## Calculated ionisation energy, minimum direct gap and electron affinity, films that contain gallium

Below are ionisation energy, minimum direct gap and electron affinity for 16 films that contain gallium. All numbers come from our own RPBE calculations in SIESTA. Before these calculations, another method, PBE, relaxes the crystal structures.

```
crystal           crystal structure    film  ionisation energy (eV)  minimum direct gap (eV)  electron affinity (eV)
LaGaO3(11-20)                  R-3c  11.2 Å                     5.8                     2.72                   3.173
Ga2O3(11-20)                    R-3   7.6 Å                     7.6                     2.21                   5.392
GaAlP2(11-20)                   R3m   7.8 Å                     5.4                     1.78                   4.007
AlGaS3(100)                    C2/m  22.7 Å                     5.8                     1.49                   4.426
Ga2In3As2P3(100)               Imm2   4.1 Å                     5.0                     1.38                   3.610
GaAs(11-20)                wurtzite  12.2 Å                     4.8                     1.21                   3.627
GaInN2(110)                   I-42d   6.8 Å                     5.1                     1.18                   4.190
GaCuSe2(110)                  I-42d   6.0 Å                     5.3                     1.12                   4.413
GaCuTeSe(010)                    Cc  12.5 Å                     4.7                     0.99                   3.742
Ga2InAs3(100)                 I-4m2  10.4 Å                     4.7                     0.88                   3.771
AlGa4P5(100)                  I-4m2   5.8 Å                     5.3                     0.78                   4.713
Ga2AsP(11-20)                   R3m   6.0 Å                     5.0                     0.69                   4.545
Al4GaAs5(100)                  Imm2   6.1 Å                     5.1                     0.65                   4.765
AlGaPN(11-20)                  P3m1  10.6 Å                     4.8                     0.52                   4.313
Ga3As2N(100)                  I-4m2   3.8 Å                     4.5                     0.35                   4.138
ScAl3Ga2N6(010)                C2/m   8.9 Å                     4.7                     0.29                   4.445
```

LaGaO3(11-20) has the largest minimum direct gap in the table, at 2.72 eV, and ScAl3Ga2N6(010) the smallest, at 0.29 eV. We see a general tendency for a higher ionisation energy to go with a larger minimum direct gap. AlGa4P5(100) and GaAs(11-20) do not fit the tendency. With the higher ionisation energy (5.3 eV against 4.8 eV), AlGa4P5(100) still has the smaller minimum direct gap (0.78 eV against 1.21 eV).